Computed net spin moments per atom of selected crystals of three elements

The net spin moments per atom of 7 crystals of three elements were computed with the unnamed code, using HSE03, and are shown in the following table. We took the crystal structures from an earlier relaxation with PBE. The mean atomic mass is given by the formula of each crystal and was not computed.

| crystal | net moment per atom (μB) | mean atomic mass (u) |
|---|---|---|
| Ba2MnO3 (C2/c) | 0.83 | 62.9 |
| Pt3RhO8 (P2/m) | 0.08 | 68.0 |
| NiAgO2 (P6_3/mmc) | 0.25 | 49.6 |
| Co2SnO4 (Imma) | 0.86 | 42.9 |
| Mn3NiTe4 (C2/m) | 0.38 | 91.7 |
| AlCo2O4 (spinel) | 1.00 | 29.8 |
| EuGd2O3 (Imm2) | 0.00 | 85.7 |

No crystal in the table exceeds the net spin moment per atom of AlCo2O4, which is 1.00 μB, and none falls below that of EuGd2O3, which is 0.00 μB. As a rule, the net spin moment per atom is smaller where the mean atomic mass is higher, though the rule is not strict. The tendency does not hold for Mn3NiTe4 and Pt3RhO8. With 91.7 u against 68.0 u, Mn3NiTe4 has the higher mean atomic mass, but with 0.38 μB against 0.08 μB, its net spin moment per atom is larger.